Below are the shear modulus, elastic constant C11 and Fermi velocity of 8 crystals of three elements, all computed with PBE using the unnamed plane-wave code.

```
crystal            shear modulus (GPa)  C11 (GPa)  mean Fermi velocity (×10⁵ m/s)
Hf2CN (P4/mmm)                   192.2      500.7                           8.949
Al2RhRu (Heusler)                117.4      361.9                           7.850
Ti2MnFe (P4/mmm)                  83.9      339.4                           3.903
TiCo2Sn (Heusler)                 77.6      239.3                           3.530
TiAl2Pt (Heusler)                 53.9      183.4                           2.920
TiAlCu2 (P4mm)                    41.3      151.7                           3.612
Ni2AgSn (Heusler)                 30.1      144.6                           6.059
CdHgS2 (P4/mmm)                   24.1      104.7                           4.862
```

Hf2CN tops the table in elastic constant C11 with 500.7 GPa, while CdHgS2 is at the bottom with 104.7 GPa. The ranking by elastic constant C11 matches the ranking by shear modulus throughout.